### Crystals of three elements: calculated Debye temperature, formation energy and Young's modulus

This table contains 6 crystals of three elements. Their Debye temperature, formation energy and Young's modulus were computed in SIESTA 5.4.2 with revPBE+D3(BJ).

```
crystal,structure,elastic Debye temperature (K),formation energy (eV/atom),Young's modulus (GPa)
Rb2ICl,P4/mmm,153,-2.146,22.4
Cd3Se2S,I-4m2,167,-0.564,33.3
Mg3Se2S,I-4m2,249,-1.321,37.7
In4SbP3,P-43m,251,-0.055,68.4
Zn3Se2S,I-4m2,275,-0.603,68.6
ZnSiN2,R3m,666,-0.658,239.7
```

For ZnSiN2 a Debye temperature of 666 K was obtained, the highest in the set, and for Rb2ICl one of 153 K, the lowest. No exception is found: the ranking by Young's modulus matches the ranking by Debye temperature entry for entry.